### Calculated band gap, ionisation energy and electron affinity of films that contain sodium

The table lists the band gap, ionisation energy and electron affinity of 17 films that contain sodium, calculated with HSE06 in VASP. Geometries were taken from a preceding PBE relaxation.

```
crystal          crystal structure                    film  band gap (eV)  ionisation energy (eV)  electron affinity (eV)
KNa2F3(001)                      –  8 Å, Na at the surface          6.614                     8.2                     1.5
Na2ClF(110)                 P4/mmm                  13.3 Å          6.673                     8.1                     1.4
Na3BrCl2(11-20)              P-6m2                   4.0 Å          5.956                     7.9                     1.9
NaBr(110)                rock salt                   8.5 Å          4.818                     6.9                     2.1
Na5Br4Cl(100)               I4/mmm                   8.4 Å          4.785                     6.9                     2.1
Na3I2Cl(11-20)               P-3m1                   4.4 Å          4.625                     6.7                     2.1
Na2BiSbO4(100)                  C2                  14.7 Å          2.377                     6.2                     3.9
K4NaCl5(100)                  C2/m                   6.4 Å          4.142                     5.9                     1.8
Na2HgO2(110)                     –  7 Å, Hg at the surface          3.394                     5.8                     2.4
NaBiS2(11-20)                 R-3m                   8.1 Å          2.587                     5.3                     2.8
Na2LaLuS4(010)                C2/m                  10.1 Å          3.019                     5.3                     2.3
NaScTeS(11-20)                 R3m                   6.0 Å          1.909                     5.1                     3.2
NaCrSe2(11-20)                   –  8 Å, Na at the surface          1.094                     5.1                     4.0
Na2S(010)                     Pnma                   8.6 Å          2.765                     4.6                     1.9
NaS(10-10)                   P-62m                  11.1 Å          1.451                     4.4                     3.0
NaGeN(11-20)                P6_3mc                   9.3 Å          1.611                     3.6                     1.9
Na2InCuP2(001)               P-4m2                  14.2 Å          0.805                     2.6                     1.8
```

The band gap ranges from 0.805 eV for Na2InCuP2(001) to 6.673 eV for Na2ClF(110). The data show a general trend of band gap rising with ionisation energy. For Na2BiSbO4(100) and Na2LaLuS4(010) the trend does not hold: Na2BiSbO4(100) has the higher ionisation energy (6.2 eV, 5.3 eV for Na2LaLuS4(010)), and its band gap of 2.377 eV is smaller than the 3.019 eV of Na2LaLuS4(010). Another exception concerns NaCrSe2(11-20) and NaGeN(11-20). Although NaCrSe2(11-20) has the higher ionisation energy of the two (5.1 eV against 3.6 eV), the band gap of NaCrSe2(11-20) is smaller (1.094 eV against 1.611 eV). The 5 crystals that contain chlorine have a mean band gap of 5.236 eV, against 2.704 eV for the remainder.